A look at energy above the bulk, net spin moment per atom and density of states near the Fermi level in sheets that contain selenium

For 6 sheets that contain selenium, we calculated the energy above the bulk, net spin moment per atom and density of states near the Fermi level with rev-vdW-DF2, using VASP, and gathered the results in the table.

```
crystal       form  energy above the bulk (J/m²)  net moment per atom (μB)  DOS within 0.2 eV of the Fermi level (states/eV per atom)
MnPSe3    2 layers                         0.301                      0.91                                                       0.41
VSnSe2S2  2 layers                         0.365                      0.12                                                       0.45
HfVSe4    2 layers                         0.370                      0.18                                                       0.47
TiMnSe3   3 layers                         0.406                      0.94                                                       0.65
Mn2TeSe   2 layers                         0.424                      0.71                                                       0.65
CrTeSe    2 layers                         0.463                      0.79                                                       0.55
```

No crystal in the table exceeds the energy above the bulk of CrTeSe, at 0.463 J/m², and none falls below that of MnPSe3, at 0.301 J/m². Crystals with a higher energy above the bulk tend to have a higher density of states near the Fermi level as well, though not in every case. Compare CrTeSe with TiMnSe3. CrTeSe has a higher energy above the bulk, 0.463 J/m² against 0.406 J/m², and still its density of states near the Fermi level, at 0.55 states/eV per atom, is lower than that of TiMnSe3, at 0.65 states/eV per atom.